**On the minimum direct gap and maximum zone-centre phonon frequency without LO shift of crystals that contain rubidium**

Each of the 8 crystals that contain rubidium in the table has been treated with PBEsol in Quantum ESPRESSO 7.5, and the minimum direct gap and maximum zone-centre phonon frequency without LO shift given there are the results of these calculations.

| crystal | minimum direct gap (eV) | max. phonon at Γ, no LO shift (cm⁻¹) |
|---|---|---|
| RbN3 (P4/mmm) | 3.708 | 2151 |
| RbTiCuN2 (P-4m2) | 1.223 | 538 |
| RbAgBr2 (P-3m1) | 2.164 | 122 |
| RbYO2 (R-3m) | 3.748 | 468 |
| RbBr (zinc blende) | 4.267 | 92 |
| RbAsF6 (R-3) | 4.952 | 664 |
| RbMgHBr2 (Pmmm) | 4.015 | 1261 |
| RbO3F (R3m) | 2.388 | 977 |

No crystal in the table exceeds RbN3 in maximum zone-centre phonon frequency without LO shift (2151 cm⁻¹), and none falls below RbBr (92 cm⁻¹). Across these crystals, maximum zone-centre phonon frequency without LO shift and minimum direct gap appear to vary independently of one another. Similar as they are in minimum direct gap (3.708 eV for RbN3, 3.748 eV for RbYO2), these two crystals are far apart in maximum zone-centre phonon frequency without LO shift (2151 cm⁻¹ and 468 cm⁻¹).